We calculated the mean nearest-neighbour distance and minimum direct gap for 11 crystals of space group Cc, using LDA in SIESTA, and collected the results in the table that follows.

```
crystal  mean nearest-neighbour distance (Å)  minimum direct gap (eV)
InAgSeS                                2.491                      0.2
ScAgSeS                                2.447                      1.9
GaAgSeS                                2.361                      0.7
AlAgSeS                                2.341                      1.6
AlIn2N3                                1.968                      1.0
MgZn3O4                                1.944                      1.5
AlGa2N3                                1.894                      2.8
AsNO                                   1.766                      3.0
TiSiN2O                                1.703                      2.5
PNO                                    1.582                      5.5
AlB2N3                                 1.514                      3.3
```

Of all the crystals here, the mean nearest-neighbour distance is largest for InAgSeS (2.491 Å) and smallest for AlB2N3 (1.514 Å). If you sort by mean nearest-neighbour distance, the minimum direct gaps tend to drop as you go, so a larger mean nearest-neighbour distance mostly goes with a smaller minimum direct gap.

An exception is ScAgSeS: its mean nearest-neighbour distance is larger than that of AlIn2N3 (2.447 Å against 1.968 Å), yet its minimum direct gap is larger (1.9 eV against 1.0 eV). The series AlAgSeS 2.341 Å, GaAgSeS 2.361 Å, InAgSeS 2.491 Å swaps a single element for the next one down its group, and the mean nearest-neighbour distance goes up each time.